# Maximum atomic spin moment, work function, mean nearest-neighbour distance and density of states near the Fermi level of films that contain silver, calculated values

Using the unnamed code at the PBEsol level, I obtained the maximum atomic spin moment, work function, mean nearest-neighbour distance and density of states near the Fermi level of 9 films that contain silver, as listed below.

| crystal | crystal structure | film | max. spin moment of an atom (μB) | work function (eV) | mean nearest-neighbour distance (Å) | DOS within 0.2 eV of the Fermi level (states/eV per atom) |
|---|---|---|---|---|---|---|
| Ba2CoAg2Se2O2(100) | I4/mmm | 6.0 Å | 2.20 | 3.6 | 2.37 | 0.3 |
| Fe2Ag3(001) | – | 10 Å, Fe at the surface | 3.04 | 4.2 | 2.72 | 1.1 |
| TiAlAg2(110) | P4/mmm | 8.4 Å | 1.21 | 4.3 | 2.71 | 0.8 |
| CoAg(11-20) | WC type | 5.3 Å | 1.79 | 4.4 | 2.40 | 1.1 |
| CoCu2Ag(11-20) | P3m1 | 6.5 Å | 1.77 | 4.5 | 2.44 | 0.7 |
| CrAg2O2(10-10) | P-3m1 | 5.0 Å | 2.15 | 4.6 | 2.01 | 0.3 |
| CoCu3Ag(100) | – | 7 Å, Ag at the surface | 1.56 | 4.6 | 2.46 | 0.9 |
| Al2CoAg(110) | P4/mmm | 8.1 Å | 0.08 | 4.8 | 2.49 | 0.5 |
| Ni6CuAg(111) | – | 8 Å, Ag at the surface | 0.54 | 5.1 | 2.43 | 1.3 |

Among these crystals, the work function of Ni6CuAg(111) is largest, at 5.1 eV, while that of Ba2CoAg2Se2O2(100) is smallest, at 3.6 eV. Crystals with a larger work function mostly have a smaller maximum atomic spin moment. Not every pair follows this. For CrAg2O2(10-10) the work function is 4.6 eV and for TiAlAg2(110) it is 4.3 eV, so CrAg2O2(10-10) has the larger work function, yet the maximum atomic spin moment of CrAg2O2(10-10), 2.15 μB, is larger than that of TiAlAg2(110), 1.21 μB.